The values in the table were obtained from revPBE calculations in Quantum ESPRESSO 7.5 and cover the band gaps of 8 crystals that contain lead. The geometries came from an earlier relaxation with r2SCAN. The mean atomic mass was taken from the chemical formula and was not calculated.

```json
[
  {"crystal": "Pb6SeS5", "structure": "C2/m", "band gap (eV)": 0.49, "mean atomic mass (u)": 123.5},
  {"crystal": "Cu2PbO2", "structure": "C2/c", "band gap (eV)": 0.67, "mean atomic mass (u)": 73.3},
  {"crystal": "Na2PbO2", "structure": "C2/c", "band gap (eV)": 2.01, "mean atomic mass (u)": 57.0},
  {"crystal": "Ag2PbO2", "structure": "C2/c", "band gap (eV)": 1.32, "mean atomic mass (u)": 91.0},
  {"crystal": "Zn3Pb3TeS5", "structure": "P3m1", "band gap (eV)": 0.00, "mean atomic mass (u)": 92.1},
  {"crystal": "PbSe", "structure": "rock salt", "band gap (eV)": 0.44, "mean atomic mass (u)": 143.1},
  {"crystal": "CdPbTe2", "structure": "I4/mcm", "band gap (eV)": 0.25, "mean atomic mass (u)": 143.7},
  {"crystal": "Li2PbO2", "structure": "C2/c", "band gap (eV)": 2.50, "mean atomic mass (u)": 50.6}
]
```

On the whole, the mean atomic mass was lower where the band gap was larger, although the tendency was not strict. Comparing PbSe with Zn3Pb3TeS5 went against the tendency: the band gap of PbSe was larger (0.44 eV against 0.00 eV), yet its mean atomic mass was higher (143.1 u against 92.1 u). The largest band gap in the table was found for Li2PbO2 (2.50 eV), the smallest band gap for Zn3Pb3TeS5 (0.00 eV).